We calculated the bulk modulus, volume per atom and Poisson's ratio of 18 crystals of three elements with MACE-MPA-0 in MACE 0.3.16, and the results are listed below.

| crystal | structure | bulk modulus (GPa) | volume per atom (Å³) | Poisson's ratio |
|---|---|---|---|---|
| MgAg6P4 | P-6m2 | 78.6 | 17.704 | 0.46 |
| PdPtTe4 | Pca2_1 | 66.5 | 25.091 | 0.34 |
| Zn2GaNi3 | P4/mmm | 145.4 | 12.219 | 0.37 |
| W3Si4Ge2 | Fmm2 | 255.0 | 14.065 | 0.23 |
| Re3MoO12 | Im-3m | 209.4 | 13.798 | 0.28 |
| TaNbP2 | Imm2 | 206.8 | 15.485 | 0.25 |
| Hf3Cr2Al3 | P6_3/mcm | 122.3 | 16.907 | 0.30 |
| LaNiPd4 | Cmmm | 117.6 | 18.172 | 0.33 |
| FeCo4Ni3 | P-4m2 | 197.1 | 11.084 | 0.28 |
| HfCo2Pt2 | I4/mmm | 198.9 | 15.764 | 0.42 |
| ScZnAu6 | Cm | 115.8 | 17.793 | 0.43 |
| MgSnTe2 | P4/mmm | 37.3 | 29.968 | 0.27 |
| Gd3GaO6 | R3 | 126.7 | 13.925 | 0.33 |
| Ti4Co7Si6 | Im-3m | 179.9 | 12.171 | 0.24 |
| AuPO2 | R-3m | 94.8 | 13.419 | 0.38 |
| Hf3TiGe4 | Cmmm | 100.0 | 19.139 | 0.30 |
| Nb6HgSn | Pm-3 | 122.0 | 18.902 | 0.28 |
| BaMnS3 | P6_3/mmc | 45.9 | 22.066 | 0.40 |

If you sort the crystals by volume per atom, the bulk modulus generally falls as you go, if not at every single step. Not every crystal fits, though. W3Si4Ge2 has a larger volume per atom than Ti4Co7Si6 (14.065 Å³ against 12.171 Å³), yet a higher bulk modulus (255.0 GPa against 179.9 GPa).